Calculated with PBEsol in the unnamed code, the Young's modulus and mean nearest-neighbour distance of 8 crystals that contain magnesium are set out below.

| crystal | Young's modulus (GPa) | mean nearest-neighbour distance (Å) |
|---|---|---|
| MgSb2O6 (P4_2/mnm) | 243.7 | 2.00 |
| MgTi2O4 (spinel) | 155.4 | 1.97 |
| Mg2Zn2CdTe5 (Imm2) | 42.0 | 2.71 |
| MgCu2SiSe4 (I-42m) | 64.9 | 2.36 |
| MgRh2O4 (spinel) | 138.3 | 2.02 |
| Mg3ZnO4 (P-43m) | 118.3 | 1.97 |
| BaMgGa (P4/nmm) | 38.6 | 3.07 |
| MgTiCo6C2 (P4/mmm) | 294.1 | 2.00 |

The highest Young's modulus in the table belongs to MgTiCo6C2, at 294.1 GPa, and the lowest to BaMgGa, at 38.6 GPa. Crystals with a higher Young's modulus tend to have a smaller mean nearest-neighbour distance. The tendency does not hold for MgSb2O6 and Mg3ZnO4. Here the crystal with the higher Young's modulus, MgSb2O6 (243.7 GPa against 118.3 GPa), has the larger mean nearest-neighbour distance (2.00 Å against 1.97 Å). Whether every crystal listed here can actually be made is not established by these calculations. Some are known only on paper.